**Calculated elastic constant C13 and transverse speed of sound for crystals of space group P4/mmm that contain ruthenium**

For 18 crystals of space group P4/mmm that contain ruthenium, the elastic constant C13 and transverse speed of sound given below were calculated with PET-OMat-S using UPET 0.3.1.

```
crystal	C13 (GPa)	transverse speed of sound (km/s)
Ca2TiRuO6	110.2	4.2
Al4Ni3Ru	134.0	3.7
Al2CuRu	103.4	3.6
Al6Ni3PtRu2	130.1	3.2
TiGaRu2	140.3	3.1
TaNbRu6	204.1	3.1
TaCo2Ru	168.9	3.0
Al6Cu3PtRu2	119.5	3.0
TiRu2W	192.2	3.0
FeRu6Sb	158.9	2.9
Fe6RuGe	105.1	2.8
HfTiRu4Si4	144.9	2.7
TiNb4Ru5	184.2	2.5
TaNbRu2	177.4	2.5
Cu3Ru	153.0	2.3
MnGa2Ru	102.1	2.3
TaRu	192.0	2.1
NiAg2Ru	108.1	2.0
```

No clear link between transverse speed of sound and elastic constant C13 can be seen in these values. The 4 crystals that contain aluminium have a mean transverse speed of sound of 3.4 km/s, the others one of 2.8 km/s.